**Crystals that contain mercury and their calculated elastic constant C12, elastic constant C11, maximum zone-centre phonon frequency without LO shift and density**

PBE calculations with the unnamed plane-wave code were performed for 7 crystals that contain mercury, and the resulting elastic constant C12, elastic constant C11, maximum zone-centre phonon frequency without LO shift and density are given in the table.

\begin{tabular}{lrrrr}
\hline
crystal & C12 (GPa) & C11 (GPa) & max. phonon at Γ, no LO shift (cm⁻¹) & density (g/cm³) \\
\hline
Ni3HgO4 (Pm-3n) & 131.4 & 275.39 & 489 & 8.62 \\
Hg2SnF6 (P-31m) & 58.2 & 82.68 & 297 & 6.60 \\
Hg3TeS2 (I-4m2) & 25.1 & 69.04 & 229 & 7.32 \\
MgZn2HgTe4 (P-4m2) & 18.6 & 64.55 & 270 & 5.54 \\
Ca2CdHgS4 (P3m1) & 38.1 & 59.07 & 313 & 3.75 \\
SrHg (CsCl type) & 17.5 & 49.71 & 82 & 7.42 \\
HgPbTeSe (R3m) & 29.5 & 37.07 & 136 & 6.50 \\
\hline
\end{tabular}

The elastic constants C11 range from 37.07 GPa for HgPbTeSe to 275.39 GPa for Ni3HgO4. A higher maximum zone-centre phonon frequency without LO shift is generally accompanied by a higher elastic constant C11, although the trend is not strict. An exception is provided by Ca2CdHgS4 and Hg3TeS2: Ca2CdHgS4 has the higher maximum zone-centre phonon frequency without LO shift (313 cm⁻¹ against 229 cm⁻¹), yet its elastic constant C11 is lower (59.07 GPa against 69.04 GPa). It should be kept in mind that such calculations do not show whether every one of these crystals can be made. Some of them exist only on paper.